Data set: Poisson's ratio and Young's modulus of crystals that contain zirconium

This data set contains 13 crystals that contain zirconium. For each, UPET with PET-MAD-S 1.6 provides the calculated Poisson's ratio and Young's modulus.

```
crystal     structure  Poisson's ratio  Young's modulus (GPa)
Zr4HfCN4          R3m            0.222                  346.4
Zr3NbMo2N6         Cm            0.251                  377.5
Zr2Nb3N5         R-3m            0.321                  250.4
Zr2HfMoF12       R-3m            0.341                   81.2
Zr5TiN6          C2/m            0.241                  331.1
ZrHf5N4            Pm            0.238                  286.0
ZrVSi2           Pmmm            0.294                  159.9
ZrHf5CN5           Cm            0.235                  353.5
SrZr2PbS6        Pmm2            0.330                   50.6
ZrHf2C2N         P3m1            0.209                  396.7
Sc4Zr2VTe2       Amm2            0.273                   95.3
ZrWS2            Pmm2            0.316                  184.0
ZrRuSi2        Pmc2_1            0.261                  211.4
```

In most cases, a crystal whose Poisson's ratio is higher has a lower Young's modulus. Compare Zr2Nb3N5 with Sc4Zr2VTe2: Zr2Nb3N5 has a higher Poisson's ratio (0.321 against 0.273), and still its Young's modulus is higher (250.4 GPa against 95.3 GPa). The table's highest Poisson's ratio belongs to Zr2HfMoF12 (0.341), its lowest to ZrHf2C2N (0.209). The mean Poisson's ratio is 0.222 among the 3 crystals that contain carbon and 0.287 among the others.